# Crystals of two elements compared by band gap, elastic constant C12 and Debye temperature

The table below lists the band gap, elastic constant C12 and Debye temperature of 6 crystals of two elements, all calculated with r2SCAN+D3(BJ) in VASP.

| crystal | structure | band gap (eV) | C12 (GPa) | elastic Debye temperature (K) |
|---|---|---|---|---|
| AlP | zinc blende | 1.90 | 70 | 569.46 |
| LiI | wurtzite | 5.14 | 14 | 133.00 |
| Al2Au | antifluorite | 0.00 | 102 | 311.45 |
| RuS2 | Pa-3 | 0.90 | 62 | 627.09 |
| Cu2O | Pn-3m | 0.80 | 126 | 107.48 |
| AlAs | Pa-3 | 0.82 | 44 | 425.27 |

The band gap ranges from 0.00 eV for Al2Au up to 5.14 eV for LiI. There is a tendency, rather than a strict rule, for a higher elastic constant C12 to accompany a smaller band gap. Compare AlP with AlAs. The elastic constant C12 is 70 GPa for AlP and 44 GPa for AlAs, so AlP has the higher elastic constant C12, but its band gap is larger: 1.90 eV against 0.82 eV.